## Table of maximum shift of a host atom and outward shift of the neighbours for point defects in crystals that contain titanium

The data set covers 10 point defects in crystals that contain titanium. For each of them the maximum shift of a host atom and outward shift of the neighbours were calculated in UPET 0.3.1 with PET-OMat-S, and the results are listed in the table.

```
crystal	crystal structure	defect	max. shift of a host atom (Å)	mean outward shift of neighbours (Å)
ZrTi3O8	C222	Ti vacancy (site 2 of 2), cell of 35 atoms	0.522	0.219
TiSiO4	Cmmm	O vacancy (next to 1 Si and 2 Ti), cell of 23 atoms	0.285	0.206
ScTiN2	Pmmn	Ti vacancy, cell of 31 atoms	0.140	0.106
Hf2Ti2CN3	R-3m	N vacancy (next to 6 Ti), cell of 31 atoms	0.105	0.105
ZrHfTi2Si8	C222	Zr-on-Si antisite (next to 2 Hf, 5 Si, 2 Ti and 1 Zr), cell of 36 atoms	0.206	0.076
TiPd5Si	P4/mmm	Ti-on-Si antisite, cell of 28 atoms	0.056	0.054
TiTa3C4	Pmmm	Ti-on-Ta antisite (site 1 of 2), cell of 32 atoms	0.016	-0.013
Ti2NbAl12Mo	Pmmm	Mo-on-Al antisite (site 6 of 6), cell of 32 atoms	0.099	-0.032
TiCu	WC type	Cu vacancy, cell of 35 atoms	0.191	-0.037
HfTiC2	R-3m	Ti-on-Hf antisite, cell of 28 atoms	0.050	-0.049
```

The outward shift of the neighbours is largest for the Ti vacancy in ZrTi3O8, with 0.219 Å, and smallest for the Ti-on-Hf antisite in HfTiC2, with -0.049 Å. Looking at the maximum shift of a host atom and the outward shift of the neighbours side by side, the two tend to increase together: a larger maximum shift of a host atom mostly comes with a larger outward shift of the neighbours. An example that runs the other way is the Cu vacancy in TiCu, whose maximum shift of a host atom of 0.191 Å is larger than the 0.056 Å of the Ti-on-Si antisite in TiPd5Si, while its outward shift of the neighbours, -0.037 Å, is smaller than the 0.054 Å found for the Ti-on-Si antisite in TiPd5Si.